### Table of maximum atomic spin moment and degree of spin polarisation near the Fermi level for crystals that contain oxygen

Calculated maximum atomic spin moment and degree of spin polarisation near the Fermi level are given here for 7 crystals that contain oxygen. The method is PBE+U, and the program is the unnamed code.

```
crystal           structure  max. spin moment of an atom (μB)  degree of spin polarisation (%)
YFeO3      cubic perovskite                             3.882                              6.7
NbRuO4                 Cmmm                             0.612                             44.8
CoO               rock salt                             2.447                             74.7
Sr2TiCrO6            P4/mmm                             1.905                             93.4
FeO               rock salt                             3.569                             98.7
YVO3       cubic perovskite                             1.486                            100.0
MnInO3             P6_3/mmc                             3.489                            100.0
```

In this table the degree of spin polarisation near the Fermi level and the maximum atomic spin moment show no clear relation. Compare FeO and YVO3. Their degree of spin polarisation near the Fermi level is almost equal: 98.7 % and 100.0 %. Their maximum atomic spin moment is not: 3.569 μB and 1.486 μB.